### Table of Young's modulus, volume per atom and Poisson's ratio: crystals of space group Pm

PET-OMat-S calculations in UPET gave the Young's modulus, volume per atom and Poisson's ratio listed here for 11 crystals of space group Pm.

```
crystal       Young's modulus (GPa)  volume per atom (Å³)  Poisson's ratio
Al2Ga2Sb2AsP                  80.99                 26.09           0.2524
Ti2V2Si3Ge                   201.62                 14.38           0.2744
Si5GeP2N6                    180.31                 13.50           0.2943
Sr2VSbO6                      84.01                 16.18           0.3013
Cd5Te3SeS                     37.62                 32.87           0.3374
Ni5Pd3Si2Ge6                 124.56                 14.44           0.3430
AlInAg2Se4                    35.64                 27.57           0.3560
RhRu3W2Mo2                   220.93                 14.91           0.3582
V2Co3PtSi2                   138.32                 12.49           0.3645
ZrNbNi2                      127.00                 15.71           0.3661
VNi2PtSi4                    126.87                 13.94           0.3664
```

Of all entries, RhRu3W2Mo2 has the highest Young's modulus, at 220.93 GPa, while AlInAg2Se4 has the lowest, at 35.64 GPa. Where the volume per atom is larger, the Young's modulus tends to be lower. The trend fails for RhRu3W2Mo2 against V2Co3PtSi2. With the larger volume per atom (14.91 Å³ against 12.49 Å³), RhRu3W2Mo2 has the higher Young's modulus (220.93 GPa against 138.32 GPa).